**Crystals of three elements, calculated bulk modulus and Young's modulus**

Below are 15 crystals of three elements with their bulk modulus and Young's modulus. All values were calculated with MACE-MPA-0 using MACE.

```
crystal   structure  bulk modulus (GPa)  Young's modulus (GPa)
Li3NbS4       P-43m               15.20                   22.4
Mg4TeS3        Amm2               47.70                   39.0
InCu3O2          P2               54.92                   22.2
Al4CdCo        Pmma               81.69                   84.4
TiSiO4         R-3m              110.43                   75.4
YNbO4        Pmc2_1              120.00                  138.9
Ta2Ge2O7      Fd-3m              147.17                  202.4
V12GaSi3       Fm-3              149.70                  179.7
Ni4Si3Ge         Pm              156.82                  183.5
FeCoSi4       Fd-3m              164.30                  115.9
Ti2RuMo      P4/mmm              169.72                  153.0
TiNbMo2     Heusler              182.15                  102.3
FeRu2Sn     Heusler              195.12                  210.8
Ta3Si5Ge         C2              236.88                  374.4
Ta3AlC4        C2/m              324.74                  426.6
```

Young's modulus ranges from 22.2 GPa for InCu3O2 to 426.6 GPa for Ta3AlC4. As a rule, a higher Young's modulus goes with a higher bulk modulus, though not in every case. The tendency fails for Ta2Ge2O7 and TiNbMo2. Although Ta2Ge2O7 has the higher Young's modulus (202.4 GPa against 102.3 GPa), its bulk modulus is lower (147.17 GPa against 182.15 GPa).